Calculated volume per atom and density for crystals of space group P4/nmm

For 12 crystals of space group P4/nmm, volume per atom and density were calculated with PBE using VASP. The results are listed below. Unlike the other columns, mean atomic mass follows from the formula alone.

| crystal | volume per atom (Å³) | density (g/cm³) | mean atomic mass (u) |
|---|---|---|---|
| CsGaCl | 43.2 | 3.1 | 79.36 |
| Ba2Be | 40.3 | 3.9 | 94.56 |
| PtSb2 | 23.7 | 10.2 | 146.20 |
| Sn3O2 | 21.2 | 6.1 | 77.63 |
| BiO | 20.2 | 9.2 | 112.49 |
| CaBeRh | 19.5 | 4.3 | 50.67 |
| Sc2Ga5As | 18.4 | 5.8 | 64.18 |
| AlAu2 | 18.1 | 12.9 | 140.31 |
| VSi2 | 13.9 | 4.3 | 35.70 |
| Cu2Re | 13.6 | 12.8 | 104.43 |
| WC | 13.0 | 12.5 | 97.93 |
| Cr | 11.6 | 7.5 | 52.00 |

AlAu2 has the highest density, 12.9 g/cm³, and CsGaCl the lowest, 3.1 g/cm³. Mean atomic mass generally follows density: crystals whose density is higher mostly have a higher mean atomic mass. Cr and Ba2Be do not fit this pattern. Density is higher for Cr (7.5 g/cm³ against 3.9 g/cm³), while its mean atomic mass is lower (52.00 u against 94.56 u). The lower density of Ba2Be comes from looser packing, not from lighter atoms. Its volume per atom is 40.3 Å³, compared with 11.6 Å³ for Cr, while its atoms are the heavier ones. CaBeRh and CsGaCl also break the tendency. CaBeRh has the higher density of the two, 4.3 g/cm³ against 3.1 g/cm³, but its mean atomic mass of 50.67 u is lower than the 79.36 u of CsGaCl. CsGaCl is less dense than CaBeRh despite its heavier atoms. Each atom of CsGaCl occupies 43.2 Å³, compared with 19.5 Å³ for CaBeRh, and that accounts for the difference.